## Computed formation energy and volume per atom of selected crystals of four elements

Table contents: formation energy and volume per atom of 9 crystals of four elements, from rev-vdW-DF2 calculations performed with VASP. The mean atomic mass column is obtained from composition alone, not from the calculations.

<table>
<tr><th>crystal</th><th>formation energy (eV/atom)</th><th>volume per atom (Å³)</th><th>mean atomic mass (u)</th></tr>
<tr><td>SnPb2Sb2Te6 (R3m)</td><td>-0.2116</td><td>33.7</td><td>140.2</td></tr>
<tr><td>Ga2GePbTe2 (C2/m)</td><td>-0.0898</td><td>31.4</td><td>112.4</td></tr>
<tr><td>MnGeBi2Te5 (P3m1)</td><td>-0.1331</td><td>30.5</td><td>131.5</td></tr>
<tr><td>TaPt3Se7S (P3m1)</td><td>-0.4863</td><td>21.3</td><td>112.6</td></tr>
<tr><td>Fe2SeI2O (P4mm)</td><td>-0.5421</td><td>20.7</td><td>76.7</td></tr>
<tr><td>Si4Ge2SnC3 (R3m)</td><td>0.0991</td><td>14.9</td><td>41.2</td></tr>
<tr><td>AlB4As2N3 (Cm)</td><td>-0.3260</td><td>13.2</td><td>26.2</td></tr>
<tr><td>CoRuSb2O6 (P4mm)</td><td>-1.0247</td><td>12.9</td><td>50.0</td></tr>
<tr><td>CoRhSb2O6 (P4mm)</td><td>-1.0014</td><td>11.8</td><td>50.1</td></tr>
</table>

The volume per atom ranges from 11.8 Å³ for CoRhSb2O6 to 33.7 Å³ for SnPb2Sb2Te6. A larger volume per atom is mostly accompanied by a higher mean atomic mass. Compared with CoRhSb2O6, Si4Ge2SnC3 has a larger volume per atom (14.9 Å³ against 11.8 Å³), while its mean atomic mass is lower (41.2 u against 50.1 u).